# Formation energy, maximum atomic spin moment, band gap on the k-point mesh and volume per atom of crystals that contain oxygen

The table that follows gathers 14 crystals that contain oxygen together with their formation energy, maximum atomic spin moment, band gap on the k-point mesh and volume per atom. The values are not measured but calculated, with PBE+U as implemented in VASP. Zero stands for any gap under 0.1 eV.

```
crystal                 formation energy (eV/atom)  max. spin moment of an atom (μB)  gap on the k-point mesh (eV)  volume per atom (Å³)
Sr3VMnO6 (R-3c)                             -2.833                              4.55                          1.33                 13.99
KLaMnO3 (C2/m)                              -2.564                              4.47                          0.85                 16.77
BaFeNO5 (Cm)                                -1.723                              4.25                          0.88                 16.65
K2Mn2Sb2O7 (P-3m1)                          -1.839                              4.00                          0.00                 20.12
MnAg3As2O8 (C2/c)                           -1.314                              3.92                          0.77                 13.59
Li2MnN2O8 (P4bm)                            -1.007                              2.75                          0.14                 11.26
ScV3CoO8 (Cc)                               -2.615                              2.68                          1.36                 11.44
Rb2Zn2Co4O7 (P4_2/mnm)                      -1.429                              2.64                          1.36                 13.91
K2Ti4Cr2O13 (C2/m)                          -2.887                              2.43                          0.00                 12.85
BaNiBiO4 (Pnma)                             -1.784                              2.01                          1.41                 17.42
Sr3ScVO6 (C2/c)                             -3.218                              1.81                          1.62                 14.11
VNiAgO4 (Pnma)                              -1.606                              1.80                          2.07                 12.19
K2NiC2O6 (Fdd2)                             -1.914                              1.78                          3.68                 15.60
V2InAgO6 (Cmcm)                             -1.921                              1.05                          0.35                 11.24
```

The formation energy gives little indication of the volume per atom here. The two do not appear to be related in any clear way. Among the crystals that contain vanadium, of which there are 5, the formation energy averages -2.439 eV/atom, while among the rest it averages -1.829 eV/atom. The highest formation energy in the table belongs to Li2MnN2O8 and the lowest to Sr3ScVO6. Although the formation energy of K2NiC2O6 (-1.914 eV/atom) is close to that of V2InAgO6 (-1.921 eV/atom), their volumes per atom differ markedly, at 15.60 Å³ and 11.24 Å³.